The table below lists the work function, density of states near the Fermi level and mean nearest-neighbour distance of 9 films that contain lanthanum, calculated with PBEsol in VASP 6.6.1.

```
crystal          crystal structure                    film  work function (eV)  DOS within 0.2 eV of the Fermi level (states/eV per atom)  mean nearest-neighbour distance (Å)
LaB6(111)                    Pm-3m                   9.5 Å               4.154                                                      0.084                               1.8282
LaNi2B2C(100)               I4/mmm                   5.6 Å               3.862                                                      0.472                               1.8469
LaAl3Cu(100)                  I4mm                   6.4 Å               3.855                                                      0.670                               2.5898
LaAl2Ge2(11-20)                  –  8 Å, La at the surface               3.683                                                      0.535                               2.6336
LaTl3(111)              Cu3Au type                   8.3 Å               3.561                                                      1.004                               3.2929
LaY(0001)                        –  12 Å, Y at the surface               3.423                                                      1.877                               3.4221
LaZn2(110)                    Imma                   9.8 Å               3.163                                                      0.767                               2.7187
SrCaLa2(11-20)                   –  8 Å, Ca at the surface               2.852                                                      1.875                               3.5048
LaO(110)                 rock salt                  10.8 Å               2.692                                                      0.587                               2.4673
```

As a rule, the density of states near the Fermi level and the mean nearest-neighbour distance go up together here, though not in every case. LaAl3Cu(100) does not fit this tendency. Its density of states near the Fermi level is higher than that of LaAl2Ge2(11-20) (0.670 states/eV per atom against 0.535 states/eV per atom), yet its mean nearest-neighbour distance is smaller (2.5898 Å against 2.6336 Å).